# Crystals of four elements: minimum direct gap, effective hole mass and effective electron mass

The table covers 9 crystals of four elements. Its columns give the minimum direct gap, effective hole mass and effective electron mass, as calculated with PBEsol in FLEUR. The crystal structures had been relaxed with r2SCAN before these calculations.

\begin{tabular}{lrrr}
\hline
crystal & minimum direct gap (eV) & hole mass (mₑ) & electron mass (mₑ) \\
\hline
CsPbIF2 (P4/mmm) & 2.041 & 0.3 & 0.231 \\
Zn2BeSe2S (P3m1) & 1.829 & 0.3 & 0.151 \\
CsPbBrCl2 (P4/mmm) & 1.639 & 0.2 & 0.212 \\
LiScAg2Cl6 (Fm-3m) & 1.579 & 1.4 & 0.338 \\
Al2InAsP2 (P3m1) & 1.567 & 0.2 & 0.339 \\
AlCdNO (Pmc2\_1) & 1.480 & 1.0 & 0.209 \\
BeCdSeS (Pmm2) & 1.433 & 0.3 & 0.176 \\
AlGaAsP (R3m) & 1.178 & 0.2 & 0.117 \\
NaLi2LaSb2 (P-3m1) & 0.887 & 0.3 & 0.373 \\
\hline
\end{tabular}

The minimum direct gap of CsPbIF2 is 2.041 eV. This is the largest value in the table. The minimum direct gap of NaLi2LaSb2 is the smallest, at 0.887 eV. These crystals show no clear trend in the minimum direct gap with the effective hole mass.